### Results for crystals that contain arsenic: formation energy, volume per atom and longitudinal speed of sound

Here you find 9 crystals that contain arsenic. For each of them, the formation energy, volume per atom and longitudinal speed of sound were calculated with PBE in VASP 6.6.1, and the table shows the results.

```
crystal	structure	formation energy (eV/atom)	volume per atom (Å³)	longitudinal speed of sound (km/s)
K4Ag2SbAs	Amm2	-0.41	33.170	2.93
GaIn5As6	Cm	-0.25	28.599	4.02
Hg2As3I	C2/c	-0.11	28.514	2.69
Al2In2SbAs2P	Pmm2	-0.29	27.106	4.64
Al3Ga3Sb3As2P	P31m	-0.27	26.120	4.81
Al4SbAs3	R3m	-0.38	25.146	5.40
Al3InSbAsP2	Pmm2	-0.36	25.011	5.42
GaAlAs2	R3m	-0.42	23.666	5.22
TaNbAsP	Pc	-0.78	16.797	5.88
```

On the whole, the volume per atom falls as the longitudinal speed of sound rises: where the longitudinal speed of sound is higher, the volume per atom is mostly smaller. K4Ag2SbAs and Hg2As3I go against this tendency. The longitudinal speed of sound is 2.93 km/s for K4Ag2SbAs and 2.69 km/s for Hg2As3I, so it is higher for K4Ag2SbAs, but the volume per atom of K4Ag2SbAs is larger: 33.170 Å³ compared with 28.514 Å³. With 5.88 km/s, the longitudinal speed of sound of TaNbAsP is the highest in this table. The longitudinal speed of sound of Hg2As3I, 2.69 km/s, is the lowest. The volumes here come from PBE, which usually places them slightly above measured values. The densities are therefore slightly too low. The calculations say nothing about whether each of these crystals can be made. Some of them have so far existed only on paper.